Table of computed mean nearest-neighbour distance, minimum direct gap and birefringence for crystals of three elements

This table gives calculated values of the mean nearest-neighbour distance, minimum direct gap and birefringence for 11 crystals of three elements. The calculations used PBEsol and were carried out in the unnamed code. Unlike the other quantities, the mean atomic mass is determined by the formula alone and was not calculated.

| crystal | structure | mean nearest-neighbour distance (Å) | mean atomic mass (u) | minimum direct gap (eV) | birefringence, extraordinary less ordinary index |
|---|---|---|---|---|---|
| InPO4 | I4_1/amd | 1.663 | 35 | 3.1 | 0.08 |
| Li2SiF6 | P321 | 1.760 | 17 | 8.3 | -0.01 |
| LiTaO3 | R3c | 1.940 | 47 | 3.8 | 0.02 |
| Li2SnF6 | P321 | 1.973 | 27 | 5.4 | -0.02 |
| SiPbO3 | cubic perovskite | 2.006 | 57 | 3.1 | 0.00 |
| Li2PbF6 | P321 | 2.010 | 37 | 3.4 | -0.05 |
| BaTiO3 | R3m | 2.057 | 47 | 2.6 | -0.09 |
| SrTiO3 | cubic perovskite | 2.107 | 37 | 2.2 | 0.00 |
| MgZnS2 | R3m | 2.358 | 38 | 2.4 | -0.04 |
| AlIn3P4 | P-43m | 2.444 | 62 | 1.2 | 0.00 |
| Zn3BeTe4 | P-43m | 2.520 | 89 | 1.8 | 0.00 |

- The largest minimum direct gap in the table belongs to Li2SiF6, with 8.3 eV. The smallest minimum direct gap is that of AlIn3P4, with 1.2 eV.
- A larger minimum direct gap is, for the most part, accompanied by a smaller mean nearest-neighbour distance.
- Li2SnF6 and InPO4 do not follow the tendency. The minimum direct gap is 5.4 eV for Li2SnF6 and 3.1 eV for InPO4, so larger for Li2SnF6, while the mean nearest-neighbour distance of Li2SnF6 (1.973 Å) is larger than that of InPO4 (1.663 Å).
- Taken as a group, the 3 crystals that contain fluorine reach a mean minimum direct gap of 5.7 eV. The mean for the rest of the table is 2.5 eV.